### Computed formation energies for a set of crystals of space group Pmm2

Listed below are 11 crystals of space group Pmm2 together with their formation energies, as calculated with PBE+D3(BJ) in GPAW. The mean atomic mass is included for reference. It comes from the formula, not from the calculations.

```
crystal,formation energy (eV/atom),mean atomic mass (u)
TiW3Te2Se6,-0.52,110.70
NbW2MoSe8,-0.66,99.03
ZrMoPI,-0.50,86.26
ReMoSeS3,-0.64,76.22
ReW2MoS8,-0.84,75.53
W3MoS8,-0.98,75.33
TaNbW2S8,-1.06,74.83
ZrMoPBr,-0.66,74.51
TiNbReWS8,-0.96,63.94
ZrMoPCl,-0.76,63.40
ZrTaGe2O8,-2.19,45.45
```

As a rule, crystals with a higher formation energy also tend to have a higher mean atomic mass, though the tendency is not strict. A counterexample is provided by ZrMoPCl and W3MoS8. With a formation energy of -0.76 eV/atom, ZrMoPCl lies above W3MoS8 at -0.98 eV/atom, but its mean atomic mass, at 63.40 u, is lower than the 75.33 u found for W3MoS8. These results say nothing about whether the crystals can all be made. Some of them exist only on paper.